Each row gives the lattice parameter c and volume per atom of one of 14 crystals of space group P-3m1 that contain nitrogen, as calculated with AM05 in VASP.

| crystal | c (Å) | volume per atom (Å³) |
|---|---|---|
| CrMoN2 | 5.3466 | 8.8 |
| Li2MnN2 | 5.3677 | 8.3 |
| WMoN2 | 5.6932 | 9.8 |
| NbMoN2 | 5.7140 | 10.1 |
| TaMoN2 | 5.7335 | 10.1 |
| HfRu2N3 | 6.5818 | 9.9 |
| NbMo2N3 | 7.3146 | 10.1 |
| Ti2NbN3 | 7.4809 | 9.8 |
| HfMo2N3 | 7.6068 | 10.3 |
| HfTa2N3 | 7.6213 | 10.7 |
| HfNb2N3 | 7.6400 | 10.7 |
| Hf2NbN3 | 7.6928 | 11.1 |
| Zr2NbN3 | 7.7531 | 11.4 |
| MnAg2N2 | 8.0673 | 11.5 |

As a rule, a larger volume per atom goes with a larger lattice parameter c, though not in every case. Compare NbMoN2 with Ti2NbN3: volume per atom 10.1 Å³ against 9.8 Å³, lattice parameter c 5.7140 Å against 7.4809 Å. The volume per atom of NbMoN2 is larger, yet its lattice parameter c is smaller. The largest volume per atom in the table belongs to MnAg2N2 (11.5 Å³), the smallest to Li2MnN2 (8.3 Å³).